### Crystals that contain phosphorus: volume per atom, effective hole mass and band gap

Calculations with PBEsol in VASP provided the volume per atom, effective hole mass and band gap of the 6 crystals that contain phosphorus in the table.

```
crystal,structure,volume per atom (Å³),hole mass (mₑ),band gap (eV)
Ca3In2P4,Pnnm,23.23,0.20,0.70
Zn6As2PBr3,P1,21.86,0.44,0.35
AlGa3P4,Amm2,20.18,0.24,1.44
AlIn3As2P2,Cmm2,25.34,0.14,0.62
Hg3PIO4,P2_13,17.26,2.09,1.78
Al4As3P,P3m1,22.28,0.31,1.56
```

With some exceptions, the crystals with a larger volume per atom are those with a smaller effective hole mass. One deviation concerns Zn6As2PBr3 and AlGa3P4: with 21.86 Å³ against 20.18 Å³, Zn6As2PBr3 has the larger volume per atom, yet its effective hole mass, 0.44 mₑ, is larger than the 0.24 mₑ of AlGa3P4. A mean volume per atom of 23.16 Å³ is found for the 3 crystals that contain arsenic, and one of 20.22 Å³ for the rest. The largest volume per atom in the table is found for AlIn3As2P2, with 25.34 Å³. The smallest volume per atom is that of Hg3PIO4, with 17.26 Å³.